Using MACE with MACE-MPA-0, the mean nearest-neighbour distance, density and maximum zone-centre phonon frequency without LO shift were calculated for 12 crystals that contain molybdenum, and the results are collected below.

```
crystal      structure  mean nearest-neighbour distance (Å)  density (g/cm³)  max. phonon at Γ, no LO shift (cm⁻¹)
WMoO6             Cmm2                                1.820             5.34                                 964.5
Hf3Mo3CN5         P3m1                                2.211            11.24                                 528.9
MoSi3C4           P3m1                                1.903             4.28                                 798.7
Hf2Ti2MoN5        Imm2                                2.165             9.62                                 496.9
ScGa4Mo2        I4/mmm                                2.630             7.45                                 262.1
PtMo3       Cu3Au type                                2.809            12.80                                 147.4
MgMo         CsCl type                                2.826             5.75                                 285.8
Mo4N3           I4/mmm                                2.144             9.01                                 535.2
W2Mo             P-3m1                                2.742            16.11                                 224.6
Ta2Mo3            Fmmm                                2.725            12.91                                 236.5
V2RuMo         Heusler                                2.634             8.82                                 251.5
Hf3MoN2           Amm2                                2.166            12.44                                 500.4
```

Among the crystals listed, WMoO6 has the highest maximum zone-centre phonon frequency without LO shift (964.5 cm⁻¹) and PtMo3 the lowest (147.4 cm⁻¹). Crystals with a larger mean nearest-neighbour distance tend to have a lower maximum zone-centre phonon frequency without LO shift. The tendency does not hold for MgMo and Ta2Mo3. Although MgMo has a larger mean nearest-neighbour distance (2.826 Å, against 2.725 Å for Ta2Mo3), its maximum zone-centre phonon frequency without LO shift of 285.8 cm⁻¹ is higher than the 236.5 cm⁻¹ of Ta2Mo3. Hf3Mo3CN5 and Hf2Ti2MoN5 also do not follow the trend. The mean nearest-neighbour distance is larger for Hf3Mo3CN5 (2.211 Å) than for Hf2Ti2MoN5 (2.165 Å), while the maximum zone-centre phonon frequency without LO shift of Hf3Mo3CN5 (528.9 cm⁻¹) is higher than that of Hf2Ti2MoN5 (496.9 cm⁻¹).